### Exercise: density and formation energy for a set of crystals that contain cobalt

Using SIESTA 5.4.2 with PBE, the density and formation energy were calculated for each of 6 crystals that contain cobalt, and the table records the results.

```
crystal,structure,density (g/cm³),formation energy (eV/atom)
Ti4CoNi3Si4,Pm,5.618,-0.8322
HfAl8Co4,I4/mmm,5.814,-0.4805
Co2Ni2Si3Ge,P1,6.530,-0.4145
VCo3Si8,Cmmm,4.571,-0.2604
CoPdGe2,Pmn2_1,8.561,-0.2217
Ba2Mg3Zr2Co2,P2/m,4.732,0.0981
```

Sorting the crystals by density left their formation energy values in no recognisable order. The density was highest for CoPdGe2 and lowest for VCo3Si8, with values of 8.561 g/cm³ and 4.571 g/cm³.

It should be kept in mind that calculations like these do not show whether all of these crystals can be made. Some exist only on paper.